### Notes on zirconium-doped crystals that contain oxygen: maximum gap near the Fermi level and substitution energy

Below are 13 zirconium-doped crystals that contain oxygen. For each, the maximum gap near the Fermi level and substitution energy were calculated with PBEsol, using Quantum ESPRESSO.

| crystal | crystal structure | defect | max. gap near the Fermi level (eV) | substitution energy (eV) |
|---|---|---|---|---|
| YTaO4 | P2/c | Zr-doped, cell of 24 atoms | 3.973 | 1.3 |
| YAlO3 | Imma | Zr-doped, cell of 40 atoms | 3.913 | 3.0 |
| LaYO3 | P3m1 | Zr-doped, cell of 30 atoms | 3.775 | 2.2 |
| La2O3 | P-3m1 | Zr-doped, cell of 30 atoms | 3.598 | 1.9 |
| Hf3TiO8 | I-42m | Zr-doped, cell of 24 atoms | 3.413 | 0.3 |
| MgTi2CdO6 | R3 | Zr-doped, cell of 40 atoms | 3.196 | -0.5 |
| MgHfTiO5 | C2/m | Zr-doped, cell of 48 atoms | 3.013 | 0.4 |
| BaTiB2O6 | R-3 | Zr-doped, cell of 40 atoms | 2.703 | -1.0 |
| Ba2HfTiO6 | Fm-3m | Zr-doped, cell of 40 atoms | 2.438 | 0.4 |
| BaTiO3 | R3m | Zr-doped, +1% biaxial strain in the (0001) plane, cell of 35 atoms | 2.385 | -0.8 |
| GaIn3O6 | R3 | Zr-doped, cell of 40 atoms | 1.475 | -4.2 |
| LiPb2BiO6 | R3 | Zr-doped, cell of 30 atoms | 0.998 | -7.6 |
| V2AlAuO7 | C2 | Zr-doped, cell of 33 atoms | 0.931 | -1.2 |

The substitution energy and the maximum gap near the Fermi level tend to rise together. Where the substitution energy is higher, the maximum gap near the Fermi level is mostly larger too. Zr-doped Ba2HfTiO6 is an exception. Its substitution energy is higher than that of Zr-doped MgTi2CdO6 (0.4 eV against -0.5 eV). Yet its maximum gap near the Fermi level, 2.438 eV, is smaller than that of Zr-doped MgTi2CdO6, 3.196 eV.

Of the crystals listed, 3 contain yttrium. Their mean maximum gap near the Fermi level is 3.887 eV. The mean for the remainder is 2.415 eV. At the top of the range lies Zr-doped YTaO4, with a maximum gap near the Fermi level of 3.973 eV. At the bottom lies Zr-doped V2AlAuO7, with 0.931 eV.

Each defect is neutral. Its energy is stated for atoms exchanged with the pure elements.